### Table: band gaps for crystals that contain selenium

Below are 13 crystals that contain selenium with their band gaps, as calculated in VASP with optB86b-vdW. These calculations start from structures that had already been relaxed with HSE06. The mean atomic mass is simply derived from the formula, so it does not depend on the calculations.

| crystal | structure | band gap (eV) | mean atomic mass (u) |
|---|---|---|---|
| InCoAgSe3 | Cm | 0.000 | 86 |
| Mg2Cd3Se5 | I-4m2 | 1.182 | 78 |
| Mg2CdSeS2 | Cmc2_1 | 2.314 | 51 |
| AlAgTeSe | I2_12_12_1 | 1.081 | 85 |
| Sc2SeC | R3m | 0.771 | 45 |
| Mg6Se5S | C2/m | 1.943 | 48 |
| CaInAgSe3 | Cm | 0.367 | 83 |
| GaInCuAgSe4 | I-4 | 0.000 | 84 |
| MgZnSe2 | R3m | 1.558 | 62 |
| ZnGaAgSe3 | Cm | 0.000 | 80 |
| MgInAgSe3 | Cm | 0.207 | 81 |
| AlAgSe2 | I-42d | 1.199 | 73 |
| Al2Ag2TeSe3 | C2 | 1.129 | 79 |

For AlAgTeSe and GaInCuAgSe4 the mean atomic mass is nearly the same (85 u vs. 84 u), but the band gap differs noticeably (1.081 eV vs. 0.000 eV). On the whole, the mean atomic mass and the band gap move in opposite directions: a higher mean atomic mass tends to come with a smaller band gap. AlAgTeSe and ZnGaAgSe3 go the other way. Although the mean atomic mass of AlAgTeSe (85 u) is higher than that of ZnGaAgSe3 (80 u), the band gap of AlAgTeSe (1.081 eV) is larger than that of ZnGaAgSe3 (0.000 eV). Looking at the 4 crystals that contain indium, their band gap averages 0.143 eV. The other crystals average 1.242 eV. Whether all of these crystals can be made is not something these calculations show, and a few of them exist only on paper.